Below are 11 crystals of two elements with their c-axis phonon-limited resistivity at 300 K, Drude plasma energy, basal-plane product of resistivity and mean free path and mean nearest-neighbour distance. All values were calculated in the unnamed plane-wave code at the PBEsol level.

| crystal | c-axis phonon-limited resistivity at 300 K (μΩ cm) | Drude plasma energy (eV) | basal-plane product of resistivity and mean free path (×10⁻¹⁶ Ω m²) | mean nearest-neighbour distance (Å) |
|---|---|---|---|---|
| LaI (NiAs type) | 60 | 3.0 | 21.95 | 3.268 |
| Sc2In (P6_3/mmc) | 37 | 2.9 | 21.18 | 2.954 |
| InAu5 (R32) | 8 | 7.5 | 10.52 | 2.887 |
| CdPt (P4/mmm) | 3 | 7.2 | 12.20 | 2.831 |
| TaW3 (P4/mmm) | 4 | 7.3 | 8.98 | 2.746 |
| Al4Cu (I4/m) | 4 | 9.8 | 7.41 | 2.726 |
| NbRe2 (I4/mmm) | 17 | 8.0 | 5.36 | 2.721 |
| RhRu (P3m1) | 14 | 7.7 | 4.28 | 2.632 |
| V3Mo (P4/mmm) | 18 | 7.5 | 4.36 | 2.598 |
| Al3Cu2 (P-3m1) | 9 | 6.1 | 12.64 | 2.456 |
| ReB2 (P6_3/mmc) | 3 | 6.1 | 17.31 | 1.952 |

Range of Drude plasma energy: from 2.9 eV for Sc2In up to 9.8 eV for Al4Cu. On the whole, crystals with a higher Drude plasma energy have a smaller basal-plane product of resistivity and mean free path, though not without exception. Al4Cu goes against this: its Drude plasma energy is higher than that of RhRu (9.8 eV against 7.7 eV), yet its basal-plane product of resistivity and mean free path of 7.41 ×10⁻¹⁶ Ω m² is larger than the 4.28 ×10⁻¹⁶ Ω m² of RhRu.